## Crystals of four elements, calculated effective electron mass, elastic constant C44, elastic constant C11 and Poisson's ratio

Using the unnamed code with PBEsol, we computed the effective electron mass, elastic constant C44, elastic constant C11 and Poisson's ratio of 13 crystals of four elements. The table gives the values.

\begin{tabular}{lrrrr}
\hline
crystal & electron mass (mₑ) & C44 (GPa) & C11 (GPa) & Poisson's ratio \\
\hline
CaZrAl2O6 (P4/mmm) & 0.59 & 138.8 & 400 & 0.224 \\
MgHf2ZnO6 (R3) & 0.41 & 49.5 & 296 & 0.331 \\
Ti2Pt2SiGe (R3m) & 0.54 & 61.0 & 279 & 0.325 \\
LuScAs2O8 (I-4m2) & 0.47 & 75.0 & 254 & 0.303 \\
Rb2KNb3O9 (P3m1) & 0.81 & 29.0 & 218 & 0.354 \\
LaBiTeO2 (I4mm) & 0.17 & 21.8 & 152 & 0.301 \\
Al2CuAsS2 (I-4m2) & 0.26 & 45.9 & 148 & 0.312 \\
Al7Sb2As4P (R3m) & 0.34 & 31.5 & 121 & 0.271 \\
ZnCu2GeS4 (I-42m) & 0.10 & 50.3 & 115 & 0.316 \\
Zn3HgSeS3 (R3m) & 0.11 & 22.9 & 113 & 0.332 \\
Zn2Cd2SeS3 (R3m) & 0.12 & 19.3 & 99 & 0.344 \\
Mg2GeSnAs4 (I-4) & 0.06 & 32.9 & 76 & 0.312 \\
AlCd2AgSe4 (I-42m) & 0.09 & 23.3 & 71 & 0.364 \\
\hline
\end{tabular}

The effective electron mass ranged from 0.06 mₑ for Mg2GeSnAs4 to 0.81 mₑ for Rb2KNb3O9. On the whole, the elastic constant C11 tended to be higher where the effective electron mass was larger.

Comparing Rb2KNb3O9 with MgHf2ZnO6 gave an exception. Rb2KNb3O9 had a larger effective electron mass, 0.81 mₑ against 0.41 mₑ, and still an elastic constant C11 that was lower, 218 GPa against 296 GPa. Likewise, Al7Sb2As4P had a larger effective electron mass than LaBiTeO2, 0.34 mₑ as opposed to 0.17 mₑ, while the elastic constant C11 of Al7Sb2As4P was lower than that of LaBiTeO2, 121 GPa as opposed to 152 GPa. Averaged over the 5 crystals that contain oxygen, the effective electron mass was 0.49 mₑ. For the remaining crystals the mean was 0.20 mₑ.